Listed here are 9 crystals that contain potassium together with their volume per atom, formation energy and band gap on the k-point mesh, which were computed with PBE+U using VASP 6.6.1. Zero stands for any gap under 0.1 eV.

```
crystal      structure  volume per atom (Å³)  formation energy (eV/atom)  gap on the k-point mesh (eV)
K2Ni3PdO6         C2/m                 16.34                       -1.19                          1.63
Rb2K4Mn2O5    P4_2/mnm                 22.55                       -1.52                          0.70
K2V2In2O7           P1                 14.46                       -2.12                          0.84
K3V2BiO8         P-3m1                 17.80                       -2.29                          3.36
K2Cr2B2O7           P1                 15.22                       -2.35                          1.29
K2NbVO6         P4/mmm                 12.47                       -2.50                          0.23
KErMnO4         P4/nmm                 13.07                       -2.61                          0.00
K2Nb4Cr2O13       C2/m                 14.98                       -2.75                          0.64
KMn2F5            Imma                 17.07                       -2.87                          2.04
```

The volume per atom and the band gap on the k-point mesh tend to rise together: where the volume per atom is larger, the band gap on the k-point mesh is mostly larger too. Rb2K4Mn2O5 and K2Ni3PdO6 go against this: Rb2K4Mn2O5 has the larger volume per atom of the two (22.55 Å³ against 16.34 Å³), yet its band gap on the k-point mesh is smaller (0.70 eV against 1.63 eV). The band gap on the k-point mesh ranges from 0.00 eV for KErMnO4 up to 3.36 eV for K3V2BiO8.